Here you will find 6 films that contain potassium, each with its ionisation energy and minimum direct gap as calculated in SIESTA at the WC level.

```json
[
  {"crystal": "K2IBr(110)", "crystal structure": "P4/mmm", "film": "14.8 Å", "ionisation energy (eV)": 5.02, "minimum direct gap (eV)": 3.58},
  {"crystal": "K4NaCl5(11-20)", "crystal structure": "R-3m", "film": "4.4 Å", "ionisation energy (eV)": 5.80, "minimum direct gap (eV)": 5.20},
  {"crystal": "RbKS(111)", "crystal structure": "–", "film": "9 Å, K at the surface", "ionisation energy (eV)": 2.89, "minimum direct gap (eV)": 2.43},
  {"crystal": "K2HBrO(100)", "crystal structure": "P2_1/m", "film": "12.6 Å", "ionisation energy (eV)": 4.28, "minimum direct gap (eV)": 3.72},
  {"crystal": "KNa2Cl3(010)", "crystal structure": "Immm", "film": "11.8 Å", "ionisation energy (eV)": 6.17, "minimum direct gap (eV)": 5.20},
  {"crystal": "KAuS(100)", "crystal structure": "Cmcm", "film": "15.7 Å", "ionisation energy (eV)": 4.29, "minimum direct gap (eV)": 1.99}
]
```

A larger minimum direct gap tends to come with a higher ionisation energy in this table. It does not hold for RbKS(111) and KAuS(100). Here the crystal with the larger minimum direct gap, RbKS(111) (2.43 eV against 1.99 eV), is also the one whose ionisation energy is lower (2.89 eV against 4.29 eV).